The table lists outward shift of the neighbours, gap between filled and empty levels and maximum shift of a host atom for 8 silicon vacancies. All values were calculated with PBEsol in GPAW.

| crystal | crystal structure | defect | mean outward shift of neighbours (Å) | gap between filled and empty levels (eV) | max. shift of a host atom (Å) |
|---|---|---|---|---|---|
| SiGe | Amm2 | Si vacancy (next to 3 Ge and 1 Si), +1.5% biaxial strain in the (10-10) plane, cell of 31 atoms | -0.1 | 0.00 | 0.318 |
| Si3Ge3N8 | P31c | Si vacancy, cell of 27 atoms | 0.1 | 0.00 | 0.307 |
| Si4Ge5Sn | Imm2 | Si vacancy (site 3 of 4), cell of 29 atoms | -0.3 | 0.00 | 0.344 |
| SiC | P6_3mc | Si vacancy (site 3 of 3), cell of 47 atoms | 0.3 | 0.42 | 0.306 |
| Si2Ge | P3m1 | Si vacancy (site 8 of 8), cell of 47 atoms | -0.2 | 0.00 | 0.387 |
| Si5SnC6 | Pm | Si vacancy (site 3 of 5), cell of 23 atoms | 0.3 | 0.39 | 0.817 |
| Si5Ge | Pm | Si vacancy (site 10 of 10), cell of 23 atoms | 0.2 | 0.35 | 0.817 |
| Si3SnC4 | P-43m | Si vacancy, cell of 31 atoms | 0.2 | 0.06 | 0.261 |

Crystals that contain germanium number 5. Their gap between filled and empty levels averages 0.07 eV. The rest average 0.29 eV. In most pairs of crystals, the one with the larger outward shift of the neighbours also has the larger gap between filled and empty levels.